## Computed change in volume per atom and maximum gap near the Fermi level for a set of chlorine-doped crystals that contain tellurium

In the table, 6 chlorine-doped crystals that contain tellurium are listed together with their change in volume per atom and maximum gap near the Fermi level, obtained from rVV10 calculations performed in the unnamed code.

\begin{tabular}{lrrrr}
\hline
crystal & crystal structure & defect & change in volume (\%) & max. gap near the Fermi level (eV) \\
\hline
Sb2TeSe2 & R3m & Cl-doped, cell of 35 atoms & 1.00 & 0.278 \\
GeAs2Te4 & R-3m & Cl-doped, cell of 28 atoms & 0.46 & 0.268 \\
GeBi4Te7 & P-3m1 & Cl-doped, cell of 36 atoms & 0.12 & 0.419 \\
WTeSe & P6\_3mc & Cl-doped, cell of 24 atoms & -0.58 & 0.579 \\
YSiTe3 & P-31m & Cl-doped, cell of 30 atoms & -1.18 & 0.706 \\
WTe2 & P6\_3/mmc & Cl-doped, cell of 24 atoms & -1.33 & 0.261 \\
\hline
\end{tabular}

The maximum gaps near the Fermi level and changes in volume per atom in the table show no consistent connection.